Table of density, linear thermal expansion coefficient at 300 K, shear modulus and transverse speed of sound: crystals of space group R-3m

I computed the density, linear thermal expansion coefficient at 300 K, shear modulus and transverse speed of sound for 9 crystals of space group R-3m with PET-OMAD-S, using UPET, and collect the results in the following table.

```
crystal  density (g/cm³)  linear thermal expansion at 300 K (×10⁻⁶/K)  shear modulus (GPa)  transverse speed of sound (km/s)
K4ZnAs2             2.48                                        29.38                  6.3                              1.59
RbBiS2              5.32                                        23.36                 23.3                              2.09
NaBiS2              5.23                                        23.13                 25.9                              2.22
KBiS2               4.88                                        21.29                 24.4                              2.24
Cu                  9.31                                        15.62                 53.0                              2.38
LuTlSe2             8.34                                        12.31                 19.1                              1.52
TiAl2B6             3.65                                         8.68                157.7                              6.58
Zr2HfB6             7.88                                         5.57                205.4                              5.11
HfTi2B6             7.03                                         5.37                227.4                              5.69
```

I find the largest linear thermal expansion coefficient at 300 K for K4ZnAs2 (29.38 ×10⁻⁶/K) and the smallest for HfTi2B6 (5.37 ×10⁻⁶/K). Crystals with a higher shear modulus mostly have a smaller linear thermal expansion coefficient at 300 K. The tendency does not hold for NaBiS2 and LuTlSe2: although the shear modulus of NaBiS2 (25.9 GPa) is higher than that of LuTlSe2 (19.1 GPa), the linear thermal expansion coefficient at 300 K of NaBiS2 (23.13 ×10⁻⁶/K) is larger than that of LuTlSe2 (12.31 ×10⁻⁶/K). The 3 crystals that contain boron have a mean linear thermal expansion coefficient at 300 K of 6.54 ×10⁻⁶/K. For the others the mean is 20.85 ×10⁻⁶/K.